Density and mean nearest-neighbour distance of crystals that contain gold

The density and mean nearest-neighbour distance given below for 16 crystals that contain gold come from calculations with OFR2 in VASP 6.6.1. The column of mean atomic masses is derived from the formulas, not from the calculations.

```
crystal,structure,density (g/cm³),mean atomic mass (u),mean nearest-neighbour distance (Å)
Ti3Au,Pm-3n,8.75,85.14,2.6030
In2Au,antifluorite,10.14,142.20,2.8309
NiAuSn4,P4/mmm,9.07,121.75,2.7472
TiAlAu,half-Heusler,8.20,90.61,2.6145
InAu4Pd7,P-43m,12.01,137.30,2.6385
InAu3,Fm-3m,16.15,176.43,2.8668
CuAu,CsCl type,15.17,130.26,2.6456
AlGaAu2S4,I-4,6.20,77.36,2.3248
Au3Pt2,R-3m,20.05,196.21,2.8264
CdAu2SiTe4,I-42m,7.17,130.60,2.6284
In7Au4Pd,P-43m,10.48,141.50,2.7910
In3Au,Fm-3m,9.73,135.36,3.1071
InAg2Au,P4/mmm,12.23,131.88,2.8867
Nb3Au2,I4/mmm,12.88,134.53,2.8269
InAu,CsCl type,12.78,155.89,2.9747
AuPd2,fluorite,12.17,136.60,2.6288
```

There is a general tendency for the mean nearest-neighbour distance to be larger where the mean atomic mass is higher. Au3Pt2 and In3Au go against this tendency: with a mean atomic mass of 196.21 u, Au3Pt2 exceeds In3Au (135.36 u) in this respect, yet its mean nearest-neighbour distance, 2.8264 Å, is smaller than that of In3Au, 3.1071 Å.